Surface energy and density of states near the Fermi level of films with (010) faces that contain iridium

We calculated the surface energy and density of states near the Fermi level of 14 films with (010) faces that contain iridium with PBEsol, using VASP 6.6.1, and the results are collected in the table.

| crystal | crystal structure | film | surface energy (J/m²) | DOS within 0.2 eV of the Fermi level (states/eV per atom) |
|---|---|---|---|---|
| IrCS4(010) | P2_1/c | 11.3 Å | 0.63 | 0.229 |
| IrWO4(010) | Cmmm | 10.0 Å | 1.10 | 0.421 |
| Al3Ir(010) | C2/m | 5.8 Å | 1.66 | 0.447 |
| PtIrSiGe(010) | P2_1/m | 3.6 Å | 1.39 | 0.453 |
| TiIrO4(010) | Cmmm | 12.9 Å | 0.97 | 0.481 |
| Al4Cu5Ir(010) | C2/m | 4.0 Å | 1.57 | 0.581 |
| IrRuO4(010) | Cmmm | 6.3 Å | 1.46 | 0.620 |
| TiIrSi2(010) | P2_1/m | 8.0 Å | 1.56 | 0.621 |
| IrTe2(010) | C2/m | 4.0 Å | 0.88 | 0.640 |
| TiIrSi(010) | Pnma | 3.8 Å | 2.55 | 0.908 |
| IrRuGe2(010) | Pmn2_1 | 5.9 Å | 2.48 | 1.214 |
| Pd3Ir(010) | P2_1/m | 3.9 Å | 2.16 | 1.584 |
| Pd2RhIr(010) | C2/m | 8.1 Å | 2.44 | 1.617 |
| PtIr3(010) | Pmmn | 3.8 Å | 2.97 | 1.704 |

If we compare the surface energy with the density of states near the Fermi level, we find that the two rise together for the most part. The tendency does not always hold. For Al3Ir(010) the surface energy is 1.66 J/m², for IrTe2(010) it is 0.88 J/m². The density of states near the Fermi level of Al3Ir(010) is 0.447 states/eV per atom, which is lower than the 0.640 states/eV per atom of IrTe2(010).